Calculated longitudinal speed of sound and Poisson's ratio for crystals of three elements

This table lists the longitudinal speed of sound and Poisson's ratio of 10 crystals of three elements. All values were calculated with r2SCAN in the unnamed code.

\begin{tabular}{lrr}
\hline
crystal & longitudinal speed of sound (km/s) & Poisson's ratio \\
\hline
ScGaO3 (R-3c) & 7.5 & 0.296 \\
LuNbO4 (P2/c) & 5.8 & 0.318 \\
LaAlO3 (cubic perovskite) & 7.9 & 0.223 \\
CuAgSn (I4/mmm) & 3.4 & 0.396 \\
Ni2BC (Amm2) & 6.7 & 0.403 \\
TiSF2 (P4/mmm) & 8.0 & 0.274 \\
Sc2InN3 (P4/mmm) & 8.2 & 0.223 \\
NbPO5 (P4/nmm) & 6.9 & 0.267 \\
CdHg2Te3 (P3m1) & 2.9 & 0.350 \\
ZrNbN (P3m1) & 6.9 & 0.283 \\
\hline
\end{tabular}

In most cases a higher Poisson's ratio goes with a lower longitudinal speed of sound. The tendency does not always hold. For Ni2BC the Poisson's ratio is 0.403, for CdHg2Te3 it is 0.350. The longitudinal speed of sound of Ni2BC is 6.7 km/s, which is higher than the 2.9 km/s of CdHg2Te3.

A similar Poisson's ratio does not mean a similar longitudinal speed of sound. CuAgSn and Ni2BC show this: 0.396 and 0.403 for the Poisson's ratio, but 3.4 km/s and 6.7 km/s for the longitudinal speed of sound. The highest longitudinal speed of sound belongs to Sc2InN3 (8.2 km/s). The lowest longitudinal speed of sound belongs to CdHg2Te3 (2.9 km/s).